Calculated minimum optical phonon frequency and bulk modulus of crystals that contain lanthanum

Here we give the minimum optical phonon frequency and bulk modulus of 7 crystals that contain lanthanum. The values come from PET-OMat-S calculations in UPET 0.3.1. The mean atomic mass is not a calculated result. It follows from the formula.

```
crystal     structure  min. optical phonon at Γ (cm⁻¹)  mean atomic mass (u)  bulk modulus (GPa)
LaB6            Pm-3m                            171.3                    29              172.02
LaCrFeO4          R3m                             93.6                    44              127.91
La2CrFeO6       Fm-3m                           -240.2                    48               49.99
KLaCl4           R-3m                             57.3                    53               21.87
Ba2LaNi3O7       Pmmm                             56.0                    54              109.85
Ba2LaFeO6       Fm-3m                             57.6                    57              100.14
La2PN          P4/mmm                           -201.1                    81               93.69
```

- The minimum optical phonon frequency and the bulk modulus tend to rise together. A higher minimum optical phonon frequency usually comes with a higher bulk modulus.
- Compare KLaCl4 and La2PN: minimum optical phonon frequency 57.3 cm⁻¹ and -201.1 cm⁻¹, bulk modulus 21.87 GPa and 93.69 GPa. Here the crystal with the higher minimum optical phonon frequency has the lower bulk modulus, against the trend.
- KLaCl4 and Ba2LaFeO6 have nearly the same minimum optical phonon frequency: 57.3 cm⁻¹ and 57.6 cm⁻¹. Their bulk modulus differs clearly, 21.87 GPa against 100.14 GPa.
- Of all crystals here, LaB6 has the highest bulk modulus. Its value is 172.02 GPa. The lowest bulk modulus belongs to KLaCl4, with 21.87 GPa.

Imaginary phonon frequencies are written here as negative numbers. If a structure has one, it is not stable in this form.